### Computed mean nearest-neighbour distance and minimum direct gap for a set of crystals that contain indium

Listed below are 12 crystals that contain indium and their mean nearest-neighbour distance and minimum direct gap, each computed in GPAW 26.7.0 with WC.

| crystal | structure | mean nearest-neighbour distance (Å) | minimum direct gap (eV) |
|---|---|---|---|
| InBO3 | R-3c | 1.54 | 3.312 |
| InCuO2 | R-3m | 1.92 | 0.740 |
| InAgO2 | R-3m | 2.09 | 1.016 |
| In2O3 | R-3c | 2.13 | 1.177 |
| AlIn3P4 | P-43m | 2.44 | 1.180 |
| AlIn3P4 | P-4m2 | 2.48 | 1.056 |
| GaIn2AsP2 | Imm2 | 2.49 | 0.311 |
| AlIn2As3 | P3m1 | 2.54 | 0.155 |
| LiInSe2 | I-42d | 2.55 | 1.568 |
| AlInSbAs | Pmm2 | 2.58 | 0.205 |
| CsInS2 | I4/mcm | 2.74 | 2.102 |
| KInSe2 | P-4m2 | 2.74 | 0.964 |

For the crystals listed here, the minimum direct gap and the mean nearest-neighbour distance appear to be unrelated. The minimum direct gaps range from 0.155 eV for AlIn2As3 to 3.312 eV for InBO3. The mean minimum direct gap is 0.224 eV among the 3 crystals that contain arsenic and 1.457 eV among those that do not.